### Exercise on films that contain scandium: minimum direct gap and mean nearest-neighbour distance

Using the unnamed code at the LDA level, we computed the minimum direct gap and mean nearest-neighbour distance of 6 films that contain scandium. The table collects these results.

| crystal | crystal structure | film | minimum direct gap (eV) | mean nearest-neighbour distance (Å) |
|---|---|---|---|---|
| ScInO3(0001) | R-3 | 4.7 Å | 2.2 | 1.99 |
| La2YScO6(010) | Cm | 5.6 Å | 2.6 | 2.13 |
| Sc2SeS2(100) | I-4m2 | 7.5 Å | 0.4 | 2.45 |
| Y2ScInN4(11-20) | R-3m | 5.0 Å | 0.3 | 2.15 |
| ScInCdO4(11-20) | R3m | 8.5 Å | 1.6 | 2.06 |
| YSc2In2N5(010) | Imm2 | 9.2 Å | 0.9 | 2.23 |

No crystal in the table exceeds La2YScO6(010) in minimum direct gap (2.6 eV), and none falls below Y2ScInN4(11-20) (0.3 eV). In most cases, the crystal with the larger mean nearest-neighbour distance has the smaller minimum direct gap. The tendency does not hold for La2YScO6(010) and ScInO3(0001). The mean nearest-neighbour distance of La2YScO6(010) is larger, 2.13 Å against 1.99 Å, but its minimum direct gap, 2.6 eV, is larger than that of ScInO3(0001), 2.2 eV. Averaged over the 3 crystals that contain oxygen, the minimum direct gap is 2.1 eV. For the remaining crystals the average is 0.5 eV.